**Point defects in crystals that contain yttrium: change in volume per atom, density of states near the Fermi level and distance to the site's neighbours**

This table contains 8 point defects in crystals that contain yttrium together with their change in volume per atom, density of states near the Fermi level and distance to the site's neighbours, each calculated with r2SCAN as implemented in VASP.

| crystal | crystal structure | defect | change in volume (%) | DOS within 0.4 eV of the Fermi level (states/eV per atom) | mean distance to neighbours (Å) |
|---|---|---|---|---|---|
| YB2 | P6/mmm | 6.25% C | -1.676 | 0.3 | 1.868 |
| YRu3B2 | P6/mmm | 8.33% C | -0.320 | 0.6 | 2.131 |
| YC2 | I4/mmm | Hf-doped, cell of 24 atoms | -3.209 | 0.2 | 2.508 |
| YP | rock salt | 6.25% Zr | -1.567 | 0.1 | 2.737 |
| YTi2Ga4 | I4/mmm | Si-doped, cell of 28 atoms | -0.540 | 0.7 | 2.774 |
| YOs2 | P6_3/mmc | 8.33% Sc | -0.586 | 0.9 | 3.125 |
| YMg | CsCl type | La-doped, cell of 32 atoms | 0.753 | 1.0 | 3.352 |
| Th3Y | Cu3Au type | Hf-doped, cell of 32 atoms | -1.246 | 1.5 | 3.513 |

Among the listed crystals, the distance to the site's neighbours is largest for Hf-doped Th3Y (3.513 Å) and smallest for YB2 with 6.25% C (1.868 Å). In general, the distance to the site's neighbours is larger where the density of states near the Fermi level is higher. YB2 with 6.25% C and YP with 6.25% Zr do not follow this trend. YB2 with 6.25% C has the higher density of states near the Fermi level (0.3 states/eV per atom against 0.1 states/eV per atom), but its distance to the site's neighbours is smaller (1.868 Å against 2.737 Å).